The table lists the maximum atomic spin moment and gap between filled and empty levels of 6 point defects in crystals that contain carbon, calculated with WC in SIESTA. The crystal structures come from a prior relaxation with PBEsol.

| crystal | crystal structure | defect | max. spin moment of an atom (μB) | gap between filled and empty levels (eV) |
|---|---|---|---|---|
| SiC | Imm2 | Si vacancy, −3% biaxial strain in the (110) plane, cell of 31 atoms | 0.41 | 0.000 |
| CsBC7 | Amm2 | B vacancy, cell of 35 atoms | 0.44 | 0.501 |
| CaCO3 | R-3c | Li interstitial, cell of 41 atoms | 0.44 | 1.233 |
| Si4SnC5 | I-4 | Si vacancy, cell of 29 atoms | 0.46 | 0.000 |
| In2CS | P3m1 | Ti-doped, +1% biaxial strain in the (0001) plane, cell of 36 atoms | 0.73 | 0.000 |
| CaCN2 | R-3m | C vacancy, −0.5% biaxial strain in the (0001) plane, cell of 31 atoms | 0.81 | 0.924 |

In this table, the gap between filled and empty levels and the maximum atomic spin moment show no clear relation.